# Density, volume per atom and band gap of crystals of space group Fm-3m

The following density, volume per atom and band gap values were obtained from VASP 6.6.1 calculations with SCAN. The set comprised 10 crystals of space group Fm-3m. The mean atomic mass was not a result of the calculations. It followed from the chemical formula.

```
crystal    mean atomic mass (u)  density (g/cm³)  volume per atom (Å³)  band gap (eV)
Rb2TeBr6                     86            4.088                 35.11            2.0
CsK3                         63            1.229                 84.51            0.0
Ca6SiBiN2                    51            3.722                 22.56            0.0
K3Sb                         60            2.644                 37.54            1.3
Cu3Sn                        77            9.260                 13.87            0.0
Ca2TiPbO6                    43            5.457                 13.12            2.4
Rb2TeI6                     118            4.385                 44.60            1.4
Rb2TeCl6                     57            3.181                 29.65            2.6
PrCd3                       120            8.346                 23.78            0.0
SrEuTi2O6                    43            6.016                 11.90            0.0
```

The volume per atom was largest for CsK3 (84.51 Å³) and smallest for SrEuTi2O6 (11.90 Å³). As a rule, where the density was higher, the volume per atom was smaller.

The trend did not hold for Rb2TeI6 compared with Rb2TeCl6. Although Rb2TeI6 had the higher density (4.385 g/cm³ versus 3.181 g/cm³), its volume per atom (44.60 Å³) was larger than that of Rb2TeCl6 (29.65 Å³). Rb2TeI6 came out denser than Rb2TeCl6 despite a larger volume per atom. With density defined as mean atomic mass over volume per atom, this followed from its heavier atoms, 118 u on average compared with 57 u.